**Computed density of states near the Fermi level, net spin moment per atom and Fermi velocity for a set of crystals of space group P4/mmm**

We calculate the density of states near the Fermi level, net spin moment per atom and Fermi velocity of 12 crystals of space group P4/mmm with LDA, using Quantum ESPRESSO 7.5, and collect the results in the table below. All calculations use geometries relaxed beforehand with PBE.

```
crystal  DOS within 0.2 eV of the Fermi level (states/eV per atom)  net moment per atom (μB)  mean Fermi velocity (×10⁵ m/s)
Al2CoCu                                                        0.5                     0.045                             4.5
CrMoC2                                                         0.7                     0.388                             3.0
MnAl2Ni                                                        0.5                     0.522                             4.0
NiPt                                                           1.6                     0.524                             3.1
TiCrN2                                                         0.5                     0.593                             4.1
FeNiIr2                                                        1.3                     0.828                             3.0
CoPt                                                           1.2                     1.137                             3.7
MnGa                                                           0.5                     1.231                             4.8
MnFeNi2                                                        0.9                     1.821                             3.1
Mn2PdPt                                                        0.6                     2.227                             5.4
MnFeCo2                                                        0.6                     2.237                             2.7
Mn2CoPd                                                        0.5                     2.258                             3.4
```

In this table the Fermi velocity does not follow the net spin moment per atom in any clear way. Mn2PdPt and Mn2CoPd have nearly the same net spin moment per atom (2.227 μB and 2.258 μB) but clearly different Fermi velocities: 5.4 ×10⁵ m/s and 3.4 ×10⁵ m/s. The net spin moment per atom is largest for Mn2CoPd, at 2.258 μB, and smallest for Al2CoCu, at 0.045 μB. Split the table into the 6 crystals that contain manganese and the rest. The mean net spin moment per atom is 1.716 μB in the first group and 0.586 μB in the second.